For 10 films that contain barium, the ionisation energy and minimum direct gap were calculated with PBEsol using GPAW. The results are given in the table below.

| crystal | crystal structure | film | ionisation energy (eV) | minimum direct gap (eV) |
|---|---|---|---|---|
| BaH2(001) | Pnma | 3.9 Å | 3.7 | 2.541 |
| BaTiAg2Se4(001) | I222 | 8.4 Å | 5.5 | 1.210 |
| Ba2HF3(11-20) | R3m | 6.6 Å | 3.8 | 3.202 |
| BaCl2(10-10) | P-62m | 13.9 Å | 6.9 | 4.615 |
| BaTlSiH(11-20) | P3m1 | 11.3 Å | 3.8 | 0.708 |
| BaSnS2(010) | P2_1/c | 12.1 Å | 3.8 | 1.812 |
| Ba3Cl5F(10-10) | – | 14 Å, F at the surface | 6.8 | 4.789 |
| BaBiBrO2(100) | I4mm | 4.1 Å | 5.6 | 2.730 |
| BaO2(001) | I4/mmm | 10.1 Å | 4.4 | 2.156 |
| BaSr2O3(10-10) | P-3m1 | 6.4 Å | 1.5 | 0.631 |

A tendency was seen for the ionisation energy to be higher in crystals with a larger minimum direct gap. An exception was BaH2(001), whose minimum direct gap of 2.541 eV exceeded the 1.210 eV of BaTiAg2Se4(001), while its ionisation energy of 3.7 eV was lower than the 5.5 eV of BaTiAg2Se4(001).